The table gives calculated values for 10 crystals of space group R3m that contain arsenic. It shows the lattice parameter a, Poisson's ratio, longitudinal speed of sound and elastic constant C11. We used PET-MAD-S 1.6+D3(BJ) in UPET 0.3.1 for all of them.

| crystal | a (Å) | Poisson's ratio | longitudinal speed of sound (km/s) | C11 (GPa) |
|---|---|---|---|---|
| Al4GaAsP4 | 3.8777 | 0.254 | 6.8 | 151 |
| Al2AsP | 3.9244 | 0.257 | 6.6 | 143 |
| Ga5SbAs2P2 | 3.9841 | 0.248 | 4.9 | 126 |
| Al5SbAs3P | 4.0294 | 0.266 | 5.7 | 122 |
| Al4SbAs3 | 4.0775 | 0.266 | 5.4 | 118 |
| AlGa3TlAs5 | 4.0641 | 0.266 | 4.4 | 113 |
| Al3GaBiAs3 | 4.0977 | 0.265 | 4.7 | 111 |
| AlGa3Sb3As | 4.2329 | 0.260 | 4.4 | 106 |
| In5As3P2 | 4.2354 | 0.315 | 4.3 | 102 |
| ZnCdAsI | 4.4169 | 0.338 | 3.0 | 68 |

ZnCdAsI has the largest lattice parameter a in the table, at 4.4169 Å. Al4GaAsP4 has the smallest lattice parameter a, at 3.8777 Å. In most cases, a higher elastic constant C11 goes with a smaller lattice parameter a. There may be exceptions. The trend does not hold for Al4SbAs3 and AlGa3TlAs5. Al4SbAs3 has an elastic constant C11 of 118 GPa and AlGa3TlAs5 one of 113 GPa. Still, the lattice parameter a of Al4SbAs3 is larger: 4.0775 Å against 4.0641 Å. Of the crystals in the table, 7 contain aluminium. On average, their lattice parameter a is 4.0434 Å. For the remaining ones it is 4.2121 Å.